In the following table, 14 crystals of space group R3 are compared by their band gap and density. These values come from calculations with PBEsol in VASP.

| crystal | band gap (eV) | density (g/cm³) |
|---|---|---|
| Ta3Nb3AlPt | 0.00 | 12.8 |
| W2MoN3 | 0.00 | 12.1 |
| GePb6C5 | 0.00 | 9.4 |
| Ru4SiC3 | 0.00 | 8.6 |
| Fe3RuC4 | 0.20 | 7.5 |
| Pd4Se5S3 | 0.00 | 6.9 |
| Co7NiSi8 | 0.00 | 6.8 |
| Nb2PbO6 | 2.71 | 6.7 |
| AlInGeSnO6 | 1.37 | 6.1 |
| Zr2CoNiO6 | 0.28 | 5.9 |
| ScGa2InSe6 | 0.53 | 5.6 |
| AlGa5Sb3P3 | 0.00 | 4.7 |
| Na2TiMoO6 | 1.96 | 4.2 |
| LiV2HO6 | 2.20 | 3.7 |

On the whole, the density tends to be lower where the band gap is larger. Fe3RuC4 and AlGa5Sb3P3 go against this tendency. Fe3RuC4 has the larger band gap of the two (0.20 eV against 0.00 eV), but its density (7.5 g/cm³) is higher than that of AlGa5Sb3P3 (4.7 g/cm³).

In general, PBEsol gives band gaps smaller than those that are measured.